### Results for single layers: minimum direct gap and effective electron mass

The table lists the minimum direct gap and effective electron mass of 8 single layers, all calculated with GLLB-SC in GPAW. Before these calculations, all structures were relaxed with a different method, r2SCAN+D3(BJ).

\begin{tabular}{lrr}
\hline
crystal & minimum direct gap (eV) & electron mass (mₑ) \\
\hline
CdCl2 & 6.67 & 0.55 \\
SnO2 & 5.94 & 0.40 \\
CuI & 4.24 & 0.39 \\
AlSe & 4.07 & 0.37 \\
GaSe & 3.42 & 0.17 \\
HgI2 & 3.27 & 0.50 \\
InSe & 2.82 & 0.20 \\
BiSbTe3 & 1.65 & 0.11 \\
\hline
\end{tabular}

In most pairs of crystals, the one with the larger minimum direct gap also has the larger effective electron mass. Compare CuI and HgI2: the minimum direct gap is 4.24 eV for CuI and 3.27 eV for HgI2, while the effective electron mass is 0.39 mₑ and 0.50 mₑ. Against the tendency, the effective electron mass of CuI is smaller. The minimum direct gap is largest for CdCl2 at 6.67 eV and smallest for BiSbTe3 at 1.65 eV.